### Phosphorus-doped crystals: change in volume per atom, maximum gap near the Fermi level, distance to the site's neighbours and substitution energy

This table summarises the change in volume per atom, maximum gap near the Fermi level, distance to the site's neighbours and substitution energy of 15 phosphorus-doped crystals. The values are not measured but were calculated with PBE in the unnamed plane-wave code.

```
crystal     crystal structure                                                               defect  change in volume (%)  max. gap near the Fermi level (eV)  mean distance to neighbours (Å)  substitution energy (eV)
KBiTe2                   R-3m  P-doped, −0.8% biaxial strain in the (0001) plane, cell of 28 atoms                -0.508                               1.071                           3.1740                     1.889
PbSe                rock salt                                            P-doped, cell of 32 atoms                -1.280                               0.265                           2.9758                     1.878
PbS                 rock salt                                            P-doped, cell of 32 atoms                -0.757                               0.278                           2.9389                     1.823
Pb4SeS3                  R-3m                                            P-doped, cell of 32 atoms                -0.797                               0.242                           2.9357                     1.775
Cd2SeS                     Pm                                            P-doped, cell of 32 atoms                -0.850                               0.609                           2.5363                     2.093
ZnCd3SeS3                Pmm2                                            P-doped, cell of 32 atoms                 0.035                               0.895                           2.4711                     2.218
Al2S3                    P6_1                                            P-doped, cell of 30 atoms                 0.798                               1.685                           2.4083                     2.482
MgO                    I4/mmm   P-doped, +0.8% biaxial strain in the (001) plane, cell of 54 atoms                 2.309                               2.590                           2.3353                     9.271
ZnS                  wurtzite                                            P-doped, cell of 36 atoms                 0.112                               1.898                           2.3236                     2.396
Ga3InO6                    Cm                                            P-doped, cell of 30 atoms                 5.640                               0.668                           2.3174                     4.726
ScAlGa4N6                  Cm                                            P-doped, cell of 36 atoms                 3.536                               1.661                           2.3100                     3.268
Al3GaIn2N6               P3m1                                            P-doped, cell of 36 atoms                 3.778                               1.042                           2.2892                     2.241
Al2CS                     R3m  P-doped, −3.6% biaxial strain in the (0001) plane, cell of 28 atoms                 0.876                               0.566                           2.2739                     0.173
V2Cd2O7                  C2/m                                            P-doped, cell of 33 atoms                 2.715                               0.966                           2.2529                     5.959
Al2O3                    R-3c                                            P-doped, cell of 40 atoms                 5.013                               2.515                           2.2091                     9.815
```

At the extremes of the table are P-doped MgO, whose maximum gap near the Fermi level of 2.590 eV is the largest maximum gap near the Fermi level listed, and P-doped Pb4SeS3, whose maximum gap near the Fermi level of 0.242 eV is the smallest maximum gap near the Fermi level. The substitution energy and the maximum gap near the Fermi level rise together in most cases, though not in every pair of crystals. P-doped Ga3InO6 departs from this tendency. Its substitution energy is higher than that of P-doped KBiTe2 (4.726 eV against 1.889 eV), yet its maximum gap near the Fermi level is smaller (0.668 eV against 1.071 eV). The 3 crystals that contain lead have a mean maximum gap near the Fermi level of 0.262 eV, compared with 1.347 eV for the remainder. Defect energies are reported for neutral defects, with atoms exchanged against the pure elements.